**Results for hafnium vacancies in crystals that contain nitrogen: maximum shift of a host atom, defect formation energy, density of states near the Fermi level and outward shift of the neighbours**

We have now completed PBEsol calculations in Quantum ESPRESSO for 11 hafnium vacancies in crystals that contain nitrogen, and the table below gives the resulting maximum shift of a host atom, defect formation energy, density of states near the Fermi level and outward shift of the neighbours for each of them.

```
crystal	crystal structure	defect	max. shift of a host atom (Å)	defect formation energy (eV)	DOS within 0.4 eV of the Fermi level (states/eV per atom)	mean outward shift of neighbours (Å)
HfTiVN3	P3m1	Hf vacancy, cell of 23 atoms	0.195	2.27	0.39	0.0
Hf2TiN3	P-3m1	Hf vacancy, cell of 23 atoms	0.121	2.84	0.30	0.1
HfNb2CN2	P-3m1	Hf vacancy, cell of 23 atoms	0.099	2.44	0.29	0.1
Hf2NbN3	Immm	Hf vacancy, cell of 29 atoms	0.138	2.54	0.32	0.1
Hf3TiC2N2	R3m	Hf vacancy (site 3 of 3), cell of 31 atoms	0.102	5.76	0.18	0.1
Hf4N3	R3m	Hf vacancy (site 1 of 4), cell of 27 atoms	0.098	3.47	0.39	0.1
Zr2Hf3N5	Immm	Hf vacancy (site 1 of 2), cell of 29 atoms	0.102	2.83	0.26	0.1
Hf4CN3	Cmmm	Hf vacancy (next to 1 C and 5 N), cell of 31 atoms	0.125	3.43	0.21	0.1
Zr3HfN4	R-3m	Hf vacancy, cell of 31 atoms	0.108	3.34	0.28	0.1
ZrHfN2	P-6m2	Hf vacancy, cell of 35 atoms	0.113	4.38	0.26	0.1
Hf2CN	R-3m	Hf vacancy, cell of 27 atoms	0.132	5.56	0.16	0.1
```

Looking across the table, the density of states near the Fermi level and the defect formation energy mostly move in opposite directions, so that a higher density of states near the Fermi level usually comes with a lower defect formation energy. Against this trend, the Hf vacancy in Hf4N3 combines a higher density of states near the Fermi level than the Hf vacancy in Zr2Hf3N5 (0.39 states/eV per atom versus 0.26 states/eV per atom) with a defect formation energy that is higher (3.47 eV versus 2.83 eV). The defects are taken to be neutral, and the energies quoted assume that atoms are exchanged with the pure elements.